# A computational survey of minimum direct gaps in crystals of space group P2

For 6 crystals of space group P2, the minimum direct gaps given below were computed with SIESTA at the PBEsol level. The geometries used here were obtained from an earlier relaxation with PBE. Unlike the other columns, the mean atomic mass is determined by the formula alone and not by the calculations.

```
crystal    mean atomic mass (u)  minimum direct gap (eV)
LuScTa2O8                    59                      3.9
ZnCdW2O8                     56                      2.9
MgZnW2O8                     49                      3.0
HfTi2SnO8                    43                      3.0
ZrHfTi2O8                    41                      2.8
HfTi3O8                      38                      2.6
```

The minimum direct gap ranges from 2.6 eV for HfTi3O8 to 3.9 eV for LuScTa2O8. In general, the mean atomic mass is higher where the minimum direct gap is larger, although the relation is not strict. A counterexample is given by HfTi2SnO8 and ZnCdW2O8. With a minimum direct gap of 3.0 eV, HfTi2SnO8 exceeds ZnCdW2O8 (2.9 eV) in this respect, but its mean atomic mass, 43 u, is lower than the 56 u found for ZnCdW2O8.